**Volume per atom, band gap, density and effective hole mass of crystals of space group R-3c**

Here are 15 crystals of space group R-3c with their volume per atom, band gap, density and effective hole mass. The values were calculated with r2SCAN, using VASP 6.6.1.

| crystal | volume per atom (Å³) | band gap (eV) | density (g/cm³) | hole mass (mₑ) |
|---|---|---|---|---|
| Ba4PdO6 | 17.4 | 1.62 | 6.514 | 1.380 |
| FeBO3 | 9.0 | 1.67 | 4.221 | 1.042 |
| ScInO3 | 12.4 | 2.51 | 5.561 | 0.821 |
| Bi2O3 | 16.2 | 2.54 | 9.579 | 1.205 |
| Lu2Te3 | 33.9 | 1.43 | 7.186 | 0.252 |
| ScBO3 | 10.1 | 4.81 | 3.418 | 1.744 |
| LuBO3 | 11.3 | 5.72 | 6.847 | 1.329 |
| LaYO3 | 15.4 | 4.93 | 5.931 | 0.988 |
| AlBO3 | 7.9 | 6.85 | 3.606 | 1.275 |
| Y2Se3 | 28.9 | 2.41 | 4.774 | 0.506 |
| Lu2S3 | 23.8 | 2.87 | 6.229 | 0.553 |
| InBr3 | 29.8 | 1.54 | 4.945 | 0.743 |
| AlInO3 | 9.9 | 2.77 | 6.353 | 4.516 |
| Lu2Se3 | 27.1 | 2.40 | 7.180 | 0.411 |
| Sc2Se3 | 24.4 | 1.47 | 4.455 | 0.339 |

As a rough guide, the crystals whose effective hole mass is larger are mostly the ones whose volume per atom is smaller. Compare Ba4PdO6 with FeBO3: the effective hole mass is 1.380 mₑ for Ba4PdO6 and 1.042 mₑ for FeBO3, so Ba4PdO6 has the larger effective hole mass. Even so, its volume per atom of 17.4 Å³ is larger than the 9.0 Å³ of FeBO3. The volume per atom is largest for Lu2Te3 (33.9 Å³) and smallest for AlBO3 (7.9 Å³).